Worked example: volume per atom and formation energy of crystals of space group Pm-3m

A table of 12 crystals of space group Pm-3m is given below, with the volume per atom and formation energy of each. These quantities were computed with MACE-MPA-0, and MACE was used for the calculations.

```
crystal	volume per atom (Å³)	formation energy (eV/atom)
Li4I3Br	26.154	-1.3910
Ti3NiSi8	16.433	-0.1186
GdPd3B	16.247	-0.6019
Mg3SiO	15.441	-1.0298
Ga4P3N	15.038	0.1371
Ti3InN	14.931	-0.9099
CoRu3Si8	14.615	-0.3230
Co3RuSi8	13.450	-0.4262
VMn2Al	12.323	-0.3269
TiN	11.708	-0.8944
Mn3GeC	11.529	-0.1379
HfCr3N4	9.733	-0.7498
```

If the formation energy and the volume per atom of the crystals are compared, no clear pattern is found. Of all crystals in the table, Li4I3Br has the largest volume per atom, 26.154 Å³, while HfCr3N4 has the smallest volume per atom, 9.733 Å³.